Films with (0001) faces and their calculated ionisation energy and band gap

The table below lists the ionisation energy and band gap of 7 films with (0001) faces, all calculated with r2SCAN+D4 in VASP. Before the calculations, the structures were relaxed with a different method, PBEsol.

| crystal | crystal structure | film | ionisation energy (eV) | band gap (eV) |
|---|---|---|---|---|
| Rb3Sb(0001) | P6_3/mmc | 22.3 Å | 2.1 | 0.516 |
| Lu2S3(0001) | R-3c | 6.0 Å | 4.9 | 2.097 |
| Si3N4(0001) | P6_3/m | 7.3 Å | 6.0 | 2.358 |
| In2O3(0001) | R-3c | 9.7 Å | 6.8 | 1.963 |
| Al2O3(0001) | R-3c | 8.7 Å | 7.0 | 5.677 |
| LaCl3(0001) | P6_3/m | 4.3 Å | 8.7 | 5.423 |
| SiO2(0001) | P3_221 | 9.1 Å | 8.7 | 4.325 |

For the 3 crystals that contain oxygen, the mean ionisation energy comes to 7.5 eV, and for the rest it comes to 5.4 eV. There is a general tendency for the band gap to be larger where the ionisation energy is higher. A counterexample is SiO2(0001), whose ionisation energy (8.7 eV) is higher than that of Al2O3(0001) (7.0 eV) but whose band gap (4.325 eV) is smaller than the value for Al2O3(0001) (5.677 eV).